Computed density of states near the Fermi level and lattice parameter a of crystals of space group P6/mmm that contain zinc

The values of density of states near the Fermi level and lattice parameter a shown here for 11 crystals of space group P6/mmm that contain zinc come from PBE calculations carried out in GPAW 26.7.0.

```json
[
  {"crystal": "CaZn2", "DOS within 0.2 eV of the Fermi level (states/eV per atom)": 0.671, "a (Å)": 4.509},
  {"crystal": "Zn4FeCu", "DOS within 0.2 eV of the Fermi level (states/eV per atom)": 0.516, "a (Å)": 4.201},
  {"crystal": "Zn4CuRu", "DOS within 0.2 eV of the Fermi level (states/eV per atom)": 0.429, "a (Å)": 4.202},
  {"crystal": "YZn3C2", "DOS within 0.2 eV of the Fermi level (states/eV per atom)": 0.416, "a (Å)": 5.223},
  {"crystal": "Zn2Bi", "DOS within 0.2 eV of the Fermi level (states/eV per atom)": 0.415, "a (Å)": 4.391},
  {"crystal": "CaZn5", "DOS within 0.2 eV of the Fermi level (states/eV per atom)": 0.356, "a (Å)": 5.402},
  {"crystal": "YZn5", "DOS within 0.2 eV of the Fermi level (states/eV per atom)": 0.344, "a (Å)": 5.312},
  {"crystal": "Zn", "DOS within 0.2 eV of the Fermi level (states/eV per atom)": 0.320, "a (Å)": 4.397},
  {"crystal": "Zn4NiCu", "DOS within 0.2 eV of the Fermi level (states/eV per atom)": 0.286, "a (Å)": 4.189},
  {"crystal": "LiZn2", "DOS within 0.2 eV of the Fermi level (states/eV per atom)": 0.273, "a (Å)": 4.419},
  {"crystal": "ZnBe5", "DOS within 0.2 eV of the Fermi level (states/eV per atom)": 0.190, "a (Å)": 4.264}
]
```

There is no clear trend linking the density of states near the Fermi level to the lattice parameter a in this set. In this set, ZnBe5 has the lowest density of states near the Fermi level, at 0.190 states/eV per atom, and CaZn2 the highest density of states near the Fermi level, at 0.671 states/eV per atom.